### Computed mean nearest-neighbour distance and formation energy of crystals that contain gold

Here we turn to 7 crystals that contain gold. Their mean nearest-neighbour distance and formation energy, as listed in the table, come from calculations with PET-OMat-S performed in UPET.

| crystal | mean nearest-neighbour distance (Å) | formation energy (eV/atom) |
|---|---|---|
| YCo2Au2As2 (Pm) | 2.502 | −0.317 |
| CuAuAs (P4/nmm) | 2.508 | 0.154 |
| Li3Au (P4/mmm) | 2.563 | −0.014 |
| Al2GaAu3Te6 (Cm) | 2.672 | −0.220 |
| ScAuGe (P6_3mc) | 2.697 | −0.729 |
| Li2AuGe (F-43m) | 2.707 | −0.504 |
| NaAuBr2 (R-3m) | 2.948 | −0.754 |

Crystals with a larger mean nearest-neighbour distance tend to have a lower formation energy. Counter to this trend, the mean nearest-neighbour distance of Li3Au (2.563 Å) is larger than that of YCo2Au2As2 (2.502 Å), and yet the formation energy of Li3Au (−0.014 eV/atom) is higher than that of YCo2Au2As2 (−0.317 eV/atom).